Values of band gaps were computed with LDA (VWN) in FLEUR for 19 crystals that contain sodium. They are listed below. The calculations used crystal structures relaxed with PBEsol. Unlike the other columns, the mean atomic mass is not calculated but taken from the formula.

```
crystal       structure  band gap (eV)  mean atomic mass (u)
NaLi2F3            P2/m          7.299                    16
Na2Li3F5         I4/mmm          6.713                    16
Na2O              Pn-3m          0.637                    21
NaCl          rock salt          4.789                    29
Na9Sb2P            Immm          0.372                    40
NaMgAs           P4/nmm          0.892                    41
NaInO2             R-3m          1.951                    42
NaLaZr2O6            Cm          3.373                    44
Na2ZnGe           F-43m          0.000                    46
BaNaP             P-62m          0.755                    64
NaIn              Fd-3m          0.000                    69
NaAg2       cubic Laves          0.000                    80
Ba3Na3BiP2          P-6          0.432                    84
NaCd3        Cu3Au type          0.000                    90
NaIn3        Cu3Au type          0.000                    92
NaSn3        Cu3Au type          0.000                    95
NaAuTe         P6_3/mmc          0.000                   116
Ba4NaBi3O        I4/mcm          0.317                   135
NaAu2       cubic Laves          0.000                   139
```

Crystals with a larger band gap mostly have a lower mean atomic mass. One exception is Ba4NaBi3O. Its band gap is larger than that of Na2ZnGe (0.317 eV against 0.000 eV), but its mean atomic mass, 135 u, is higher than that of Na2ZnGe, 46 u.